**Surface energy and mean nearest-neighbour distance for films with (0001) faces**

The table lists the surface energy and mean nearest-neighbour distance of 8 films with (0001) faces, calculated with PET-OMat-S in UPET.

| crystal | crystal structure | film | surface energy (J/m²) | mean nearest-neighbour distance (Å) |
|---|---|---|---|---|
| ReW3(0001) | R-3m | 3.6 Å | 3.17 | 2.463 |
| Ru(0001) | hcp | 8.6 Å | 2.46 | 2.588 |
| VSi2(0001) | P6_422 | 8.5 Å | 1.98 | 2.465 |
| Ti(0001) | hcp | 4.6 Å | 1.63 | 2.693 |
| Cu(0001) | P6_3/mmc | 4.2 Å | 1.42 | 2.545 |
| Pt2Si3(0001) | P6_3/mmc | 6.0 Å | 1.01 | 2.429 |
| AlGaO3(0001) | R-3 | 17.7 Å | 0.92 | 1.885 |
| Pt2Sn3(0001) | P6_3/mmc | 13.0 Å | 0.68 | 2.742 |

Knowing the mean nearest-neighbour distance of a crystal in this table says little about its surface energy. Close in mean nearest-neighbour distance (2.463 Å against 2.465 Å), ReW3(0001) and VSi2(0001) still differ clearly in surface energy (3.17 J/m² against 1.98 J/m²).